Calculated with TASK in VASP, the maximum atomic spin moments of 6 crystals that contain nickel are collected in the table below. PBEsol was used beforehand to relax the crystal structures. The mean atomic mass is not a calculated result but follows from the formula.

```
crystal,mean atomic mass (u),max. spin moment of an atom (μB)
NiPt2 (I4/mmm),149.62,1.037
NiO (R-3m),37.35,1.551
Cd5NiO6 (P31m),59.73,1.744
CoNiPt4 (P4/mmm),149.66,2.288
Cr2NiS4 (C2/m),41.56,3.148
GdMg2Ni9 (R-3m),61.17,6.742
```

With 6.742 μB, GdMg2Ni9 has the largest maximum atomic spin moment listed, while NiPt2 has the smallest at 1.037 μB. For this set of crystals, mean atomic mass and maximum atomic spin moment vary without any clear connection.